### Table: mean nearest-neighbour distance, Poisson's ratio and transverse speed of sound of crystals of space group C2/m that contain platinum

The table below lists the mean nearest-neighbour distance, Poisson's ratio and transverse speed of sound of 6 crystals of space group C2/m that contain platinum, all calculated with PBEsol in VASP 6.6.1.

\begin{tabular}{lrrr}
\hline
crystal & mean nearest-neighbour distance (Å) & Poisson's ratio & transverse speed of sound (km/s) \\
\hline
Sr2PtSO6 & 1.89 & 0.287 & 2.422 \\
Sr2PtSeO6 & 1.98 & 0.295 & 2.237 \\
Rb4PdPtC4 & 2.15 & 0.310 & 1.914 \\
Ag2Pt3 & 2.75 & 0.367 & 1.871 \\
AgAuPt2 & 2.78 & 0.371 & 1.817 \\
Cs2PdPt2S4 & 2.62 & 0.317 & 1.261 \\
\hline
\end{tabular}

The order of the crystals by Poisson's ratio matched their order by mean nearest-neighbour distance in every place. The mean nearest-neighbour distance was largest for AgAuPt2 (2.78 Å) and smallest for Sr2PtSO6 (1.89 Å).